Computed density, shear modulus and lattice parameter a of crystals of space group P4/mmm that contain silicon

The table lists the density, shear modulus and lattice parameter a of 14 crystals of space group P4/mmm that contain silicon, calculated at the PBE level with the unnamed code. The mean atomic mass listed in the table is derived from the composition rather than from the calculations.

| crystal | density (g/cm³) | mean atomic mass (u) | shear modulus (GPa) | a (Å) |
|---|---|---|---|---|
| Pt2SiGe | 13.2 | 122.72 | 15 | 4.45 |
| W2SiC | 12.8 | 101.94 | 76 | 3.33 |
| Ta2SiC | 11.8 | 100.50 | 116 | 3.42 |
| Hf2SiC | 10.4 | 99.27 | 96 | 3.55 |
| WSiGe | 10.8 | 94.85 | 157 | 3.29 |
| Pd2SiGe | 8.6 | 78.39 | 22 | 4.42 |
| Nb2SiC | 6.6 | 56.48 | 110 | 3.42 |
| BaSc4Si3 | 3.5 | 50.18 | 37 | 4.60 |
| BaCa4Si3 | 2.6 | 47.74 | 24 | 5.02 |
| CoRuSi4 | 5.4 | 45.39 | 56 | 3.76 |
| BaAl4Si3 | 3.2 | 41.19 | 15 | 4.34 |
| BaMg4Si3 | 2.9 | 39.85 | 42 | 4.62 |
| CoNiSi4 | 4.9 | 38.33 | 75 | 3.81 |
| V2SiC | 5.0 | 35.49 | 89 | 3.22 |

The data indicate an inverse tendency: where the shear modulus is higher, the lattice parameter a is mostly smaller. One departure from the trend concerns BaMg4Si3 and BaAl4Si3: the shear modulus of BaMg4Si3 is higher (42 GPa versus 15 GPa), yet its lattice parameter a (4.62 Å) is larger than that of BaAl4Si3 (4.34 Å). Crystals that contain barium, 4 in number, show a mean shear modulus of 30 GPa, whereas the others show a mean of 81 GPa.